### Data on point defects in crystals that contain tin: maximum gap near the Fermi level, outward shift of the neighbours and maximum shift of a host atom

This table collects the calculated maximum gap near the Fermi level, outward shift of the neighbours and maximum shift of a host atom of 11 point defects in crystals that contain tin. All values come from r2SCAN calculations carried out in GPAW.

```
crystal      crystal structure                                                      defect  max. gap near the Fermi level (eV)  mean outward shift of neighbours (Å)  max. shift of a host atom (Å)
Ge4SnTe3Se2                 Cm                  Te vacancy (site 1 of 3), cell of 29 atoms                                0.34                                 −0.30                            1.1
HfSiSn2O8                 Immm                         Hf-on-Sn antisite, cell of 24 atoms                                3.19                                  0.02                            0.0
SiGeSn2O8                  I-4                  O vacancy (next to 1 Ge), cell of 23 atoms                                1.84                                 −0.28                            0.3
Sn4PbTe5                I4/mmm                  Sn vacancy (site 2 of 2), cell of 29 atoms                                0.45                                  0.00                            0.2
Si4SnC5                    I-4                          C-on-Si antisite, cell of 40 atoms                                1.96                                 −0.21                            0.2
ZrSnS4                    Imma  Sn-on-S antisite (next to 2 Sn and 1 Zr), cell of 24 atoms                                0.75                                  0.08                            0.6
Cu2ZnSnS4                  I-4                         Cu-on-Zn antisite, cell of 32 atoms                                0.48                                 −0.03                            0.0
Si2GeSnO8                 Cmm2                  Si vacancy (site 1 of 2), cell of 23 atoms                                3.19                                  0.13                            0.2
CdCu2SnTe4               I-42m                                Cu vacancy, cell of 31 atoms                                0.32                                 −0.09                            0.1
SiGeSnN4                  Imma                                Sn vacancy, cell of 27 atoms                                0.49                                  0.20                            0.5
Si3Ge4Sn                 P-43m                         Sn-on-Si antisite, cell of 32 atoms                                0.52                                  0.17                            0.2
```

Of the crystals listed, 5 contain germanium. Their mean maximum shift of a host atom is 0.5 Å, compared with 0.2 Å for the others. Judged from this table, maximum gap near the Fermi level and maximum shift of a host atom are not related in any obvious manner.